## Calculated lattice parameter a and minimum optical phonon frequency of crystals of space group P4/mmm that contain nitrogen

Calculated values of the lattice parameter a and minimum optical phonon frequency are reported here for 13 crystals of space group P4/mmm that contain nitrogen. All calculations were carried out in SIESTA 5.4.2 at the PBE level.

```
crystal     a (Å)  min. optical phonon at Γ (cm⁻¹)
ZrHfN2     3.2388                           166.48
HfTiN2     3.1343                           203.80
HfTiCN     3.1913                           214.83
Sc3AlN4    3.1445                            85.13
ZrGeN2     3.2568                          -119.94
ScInN2     3.2686                           148.97
ZrTaCN     3.2359                           170.17
YScN2      3.3530                          -168.83
Li5GaTeN2  4.4090                            45.37
YAlN2      3.2732                          -298.07
ZrTiN2     3.1567                           218.39
HfNbN2     3.1735                            99.60
Hf2CN      3.2559                           151.16
```

Crystals with a higher minimum optical phonon frequency tend to have a smaller lattice parameter a. Against the trend, a higher minimum optical phonon frequency is found for ZrHfN2 than for Sc3AlN4 (166.48 cm⁻¹ and 85.13 cm⁻¹), whereas the lattice parameter a of ZrHfN2 is larger: 3.2388 Å, compared with 3.1445 Å. The smallest lattice parameter a was calculated for HfTiN2 and the largest for Li5GaTeN2, with values of 3.1343 Å and 4.4090 Å respectively. Negative values in the phonon table denote imaginary frequencies, which indicate that the structure is not stable in this form.